# Band gap, ionisation energy and surface energy of films with (001) faces

Quantum ESPRESSO calculations with PBE gave the band gap, ionisation energy and surface energy of the 7 films with (001) faces set out in the table.

```
crystal      crystal structure    film  band gap (eV)  ionisation energy (eV)  surface energy (J/m²)
ZrTiO4(001)               P2_1  10.3 Å          2.683                     4.3                   2.11
TaAlO4(001)               P2/c   9.9 Å          3.005                     6.8                   1.40
ZrO2(001)               P2_1/c   8.0 Å          3.938                     7.1                   1.13
TiO2(001)             I4_1/amd  12.1 Å          1.416                     6.2                   1.05
CdSb4(001)              P2_1/c   4.5 Å          0.505                     4.2                   0.26
NaSb(001)               P2_1/c  11.2 Å          0.818                     3.5                   0.18
CO2(001)              P4_12_12   9.9 Å          5.579                     9.2                  -0.74
```

On the whole, crystals with a larger band gap also have a higher ionisation energy. The tendency is not without exceptions. ZrTiO4(001) goes against this: its band gap is larger than that of TiO2(001) (2.683 eV against 1.416 eV), yet its ionisation energy is lower (4.3 eV against 6.2 eV).